For 8 crystals of space group P3m1 that contain phosphorus, the lattice parameter a, density and band gap were calculated with SCAN, using VASP 6.6.1, and are collected in the table below. The mean atomic mass is simply worked out from the formula, not obtained from the calculations.

| crystal | a (Å) | density (g/cm³) | band gap (eV) | mean atomic mass (u) |
|---|---|---|---|---|
| AlB2PN2 | 2.982 | 3.13 | 0.34 | 17.9 |
| MgCd2AsP | 4.225 | 5.56 | 0.53 | 71.0 |
| In3AsP2 | 4.210 | 5.04 | 0.54 | 80.2 |
| Al3P2N | 3.605 | 2.59 | 0.56 | 26.2 |
| InB2PN2 | 3.136 | 4.89 | 0.63 | 32.6 |
| GaInP2 | 3.995 | 4.48 | 0.93 | 61.6 |
| GaB2PN2 | 3.012 | 4.28 | 1.04 | 25.1 |
| Ga2BP3 | 3.640 | 3.90 | 1.12 | 40.5 |

As a tendency, a higher mean atomic mass goes with a higher density. A few crystals may depart from it. Not every pair follows the tendency. In3AsP2 has the higher mean atomic mass (80.2 u, compared with 71.0 u for MgCd2AsP), yet its density is lower (5.04 g/cm³, compared with 5.56 g/cm³). The atoms of In3AsP2 weigh more on average than those of MgCd2AsP, yet In3AsP2 is less dense. The reason is the volume per atom, which is 26.4 Å³ for In3AsP2 and 21.2 Å³ for MgCd2AsP. Going down the group in the series AlB2PN2 3.13 g/cm³, GaB2PN2 4.28 g/cm³, InB2PN2 4.89 g/cm³, the density rises without interruption. If we take only the 4 crystals that contain nitrogen, the mean density is 3.72 g/cm³. The crystals outside this group give a mean of 4.75 g/cm³.